Gap between filled and empty levels and maximum atomic spin moment of point defects in crystals that contain germanium

The table lists gap between filled and empty levels and maximum atomic spin moment for 6 point defects in crystals that contain germanium, all computed with HSE06 in VASP 6.6.1. The crystal structures used here were relaxed with r2SCAN first.

| crystal | crystal structure | defect | gap between filled and empty levels (eV) | max. spin moment of an atom (μB) |
|---|---|---|---|---|
| GeO2 | Pbcn | B-doped, cell of 24 atoms | 1.880 | 0.58 |
| Si3Ge3N8 | R3 | Bi-doped, cell of 28 atoms | 0.961 | 0.23 |
| GeTe | R3m | Ti-doped, cell of 32 atoms | 0.781 | 1.58 |
| Si11Ge3 | Cm | Ge vacancy (site 3 of 3), cell of 55 atoms | 0.399 | 0.00 |
| La2MgGeO6 | R-3 | In-doped, cell of 40 atoms | 0.000 | 0.08 |
| GeNi2O4 | spinel | Al-doped, cell of 28 atoms | 0.000 | 1.70 |

There is no clear relation between the gap between filled and empty levels and the maximum atomic spin moment in this table.